Each row gives maximum shift of a host atom and outward shift of the neighbours for one of 12 silicon vacancies. The numbers were calculated with PBE, using Quantum ESPRESSO 7.5.

```
crystal      crystal structure                                                            defect  max. shift of a host atom (Å)  mean outward shift of neighbours (Å)
NbSiC2                     R3m                                      Si vacancy, cell of 27 atoms                           0.41                                  0.37
SiGeO4                 P-42_1m                                      Si vacancy, cell of 23 atoms                           0.15                                  0.12
Nb3Si                    Pm-3n                                      Si vacancy, cell of 31 atoms                           0.04                                  0.04
TiTa2Si4Ge2                 C2  Si vacancy (next to 2 Ge, 7 Si, 2 Ta and 3 Ti), cell of 26 atoms                           0.13                                 -0.03
ScVSi2                  Pmn2_1         Si vacancy (next to 4 Sc, 2 Si and 3 V), cell of 31 atoms                           0.15                                 -0.03
SiGe               zinc blende                                      Si vacancy, cell of 31 atoms                           0.12                                 -0.12
SiGe2                     P3m1                        Si vacancy (site 1 of 2), cell of 23 atoms                           0.50                                 -0.13
BaAlCdSi2                 P3m1              Si vacancy (next to 1 Al and 3 Cd), cell of 29 atoms                           0.22                                 -0.13
Si3GeO8                     C2                        Si vacancy (site 2 of 2), cell of 23 atoms                           0.50                                 -0.16
LaNbSi2O8                I-4m2                        Si vacancy (site 2 of 2), cell of 35 atoms                           0.54                                 -0.20
Si6Ge9Sn                  P3m1                        Si vacancy (site 5 of 6), cell of 47 atoms                           0.57                                 -0.29
Si14GeSn                  Amm2                        Si vacancy (site 1 of 7), cell of 31 atoms                           1.25                                 -0.35
```

Of all entries, the Si vacancy in Si14GeSn has the largest maximum shift of a host atom, 1.25 Å. The Si vacancy in Nb3Si has the smallest one, 0.04 Å. On the whole, the outward shift of the neighbours is smaller in crystals whose maximum shift of a host atom is larger. Compare the Si vacancy in NbSiC2 (maximum shift of a host atom 0.41 Å, outward shift of the neighbours 0.37 Å) with the Si vacancy in SiGe (maximum shift of a host atom 0.12 Å, outward shift of the neighbours -0.12 Å). Here the crystal with the larger maximum shift of a host atom has the larger outward shift of the neighbours.